## Table of mean nearest-neighbour distance, formation energy and band gap: crystals that contain yttrium

The table lists the mean nearest-neighbour distance, formation energy and band gap of 15 crystals that contain yttrium, calculated with PBEsol in VASP.

| crystal | mean nearest-neighbour distance (Å) | formation energy (eV/atom) | band gap (eV) |
|---|---|---|---|
| La3YSc4O12 (Pm) | 2.1369 | -3.6431 | 4.0 |
| YAlO3 (P6_3/mmc) | 1.9308 | -3.3647 | 3.6 |
| Y4SiO8 (C2/m) | 2.0205 | -3.3325 | 3.4 |
| YScBi2O6 (R3) | 2.1820 | -2.4080 | 2.4 |
| YBiSbBrO4 (I4/mmm) | 2.3184 | -2.1381 | 0.8 |
| YSc3AlN5 (R3m) | 2.2190 | -1.8171 | 0.0 |
| Na5YSe2S2 (P2_1) | 2.7386 | -1.2655 | 2.5 |
| KYCdAs2 (Cmc2_1) | 2.8487 | -0.7137 | 0.7 |
| YPtSn2 (P4/mmm) | 3.0917 | -0.6746 | 0.0 |
| YGa3Ni (Cmmm) | 2.5152 | -0.5361 | 0.0 |
| YGa2InN4 (R3m) | 2.2304 | -0.4261 | 0.9 |
| YAl2InAs4 (P4/mmm) | 2.7294 | -0.4087 | 0.0 |
| YAlInSb3 (I4mm) | 2.8730 | -0.2889 | 0.0 |
| YTaW4 (F-43m) | 2.8351 | 0.1050 | 0.0 |
| YIn3Si2 (P6/mmm) | 2.9674 | 0.1459 | 0.0 |

Where the band gap is larger, the formation energy tends to be lower. YGa2InN4 goes against this: its band gap is larger than that of YSc3AlN5 (0.9 eV against 0.0 eV), yet its formation energy is higher (-0.4261 eV/atom against -1.8171 eV/atom).

Whether every crystal here can be made is not shown by such calculations, and some exist only on paper.